## On the degree of spin polarisation near the Fermi level, density of states near the Fermi level and minimum optical phonon frequency of crystals that contain iron

Here we turn to 16 crystals that contain iron. Their degree of spin polarisation near the Fermi level, density of states near the Fermi level and minimum optical phonon frequency, as listed in the table, come from calculations with r2SCAN performed in the unnamed code.

| crystal | degree of spin polarisation (%) | DOS within 0.2 eV of the Fermi level (states/eV per atom) | min. optical phonon at Γ (cm⁻¹) |
|---|---|---|---|
| InFe (P6/mmm) | 39 | 0.540 | 56.33 |
| Fe2NiPt5 (I4/mmm) | 39 | 0.642 | 58.81 |
| MnFe2Pt5 (I4/mmm) | 28 | 0.571 | 64.75 |
| FeSb (P6/mmm) | 39 | 0.579 | 66.36 |
| FeCoPt2 (P4/mmm) | 35 | 0.431 | 89.19 |
| FePdPt2 (P4/mmm) | 38 | 0.660 | 103.03 |
| Fe2PtPb (F-43m) | 22 | 0.473 | 122.24 |
| Fe2PtSn (F-43m) | 22 | 0.397 | 147.55 |
| FeCo2 (I4/mmm) | 63 | 0.681 | 162.05 |
| FePt (P4/mmm) | 55 | 0.610 | 162.47 |
| Fe2IrSn (F-43m) | 35 | 0.584 | 162.73 |
| FeNiSb (half-Heusler) | 73 | 1.181 | 179.11 |
| Fe2CoSn (F-43m) | 58 | 0.819 | 182.47 |
| FeNi2 (I4/mmm) | 57 | 0.631 | 183.37 |
| Fe2RuSn (F-43m) | 38 | 0.658 | 184.15 |
| Fe2NiSn (F-43m) | 18 | 0.412 | 189.13 |

Where the density of states near the Fermi level is higher, the degree of spin polarisation near the Fermi level is usually higher too. Counter to this trend, the density of states near the Fermi level of FePdPt2 (0.660 states/eV per atom) is higher than that of FePt (0.610 states/eV per atom), and yet the degree of spin polarisation near the Fermi level of FePdPt2 (38 %) is lower than that of FePt (55 %).